# Calculated band gap and ionisation energy for films that contain oxygen

For 6 films that contain oxygen, the band gap and ionisation energy were calculated with PBE+U using VASP, and the results are collected in the table below. The geometries used here are not relaxed with the same method as the properties. They come from an earlier relaxation with PBEsol.

| crystal | crystal structure | film | band gap (eV) | ionisation energy (eV) |
|---|---|---|---|---|
| ZnCdO2(100) | Pmn2_1 | 10.2 Å | 1.00 | 5.984 |
| ZnSnO3(001) | C2/m | 17.6 Å | 1.57 | 7.796 |
| Mg2ZnO3(11-20) | P-3m1 | 9.0 Å | 1.66 | 4.861 |
| ZnO(10-10) | wurtzite | 5.6 Å | 1.84 | 6.256 |
| V2O5(010) | Pmmn | 5.8 Å | 1.87 | 6.587 |
| TiO2(110) | I4_1/amd | 4.0 Å | 2.54 | 5.934 |

In this table the ionisation energy and the band gap vary without any obvious connection to one another. A near match in ionisation energy, 5.984 eV for ZnCdO2(100) and 5.934 eV for TiO2(110), does not carry over to the band gap, which is 1.00 eV and 2.54 eV respectively.